## The band gaps of crystals that contain boron

We calculated the band gaps of 9 crystals that contain boron with LDA, using GPAW with local orbitals, and collect the results here. All calculations start from structures relaxed with r2SCAN+rVV10. Note that the mean atomic mass comes from the formula alone, not from the calculations.

```
crystal        band gap (eV)  mean atomic mass (u)
BP (Fmm2)              0.162                 20.89
B4P3N (Imm2)           0.350                 18.77
B2PN (Amm2)            0.406                 16.65
B3AsN2 (R32)           1.020                 22.56
B4PN3 (Imm2)           1.351                 14.53
B3PN2 (R32)            1.687                 15.24
BN (Fmm2)              3.209                 12.41
BN (P6_3/mmc)          4.005                 12.41
B2O3 (R-3c)            4.253                 13.92
```

In this table, B2O3 has the largest band gap, at 4.253 eV, and BP the smallest, at 0.162 eV. In general, crystals with a higher mean atomic mass have a smaller band gap, although the relation is only approximate. The trend does not hold for B3AsN2 and B4P3N. With 22.56 u against 18.77 u, B3AsN2 has the higher mean atomic mass, and still its band gap, at 1.020 eV, is larger than that of B4P3N, at 0.350 eV. The 5 crystals that contain phosphorus have a mean band gap of 0.791 eV, and the others one of 3.122 eV.